# Mean nearest-neighbour distance and bulk modulus of crystals that contain nickel, calculated values

We report the mean nearest-neighbour distance and bulk modulus of 13 crystals that contain nickel. Each value was calculated with rVV10, as implemented in the unnamed code.

```
crystal,structure,mean nearest-neighbour distance (Å),bulk modulus (GPa)
NiO2,CdI2 type,1.896,79.38
NiO,rock salt,2.123,172.34
NiS2,P6_3mc,2.288,56.72
NiSbS3,C2/m,2.389,61.00
CdNiCl4,C2/m,2.480,28.56
NiPt2Se6,R-3,2.486,58.93
NiH2O2,P-3m1,1.200,64.01
NiCuH4O4,P-1,1.188,56.41
MnNiBr2Cl2,C2/m,2.517,26.28
NiH12C12N2Cl4,P-1,1.287,20.83
NiIClO8,R3,1.679,24.87
NiPtO4,P-3m1,1.998,78.54
NiO,P4/nmm,1.921,87.19
```

In this table, the mean nearest-neighbour distance and the bulk modulus vary largely independently of each other. The largest mean nearest-neighbour distance in the set belongs to MnNiBr2Cl2, at 2.517 Å, while NiCuH4O4 has the smallest mean nearest-neighbour distance, at 1.188 Å.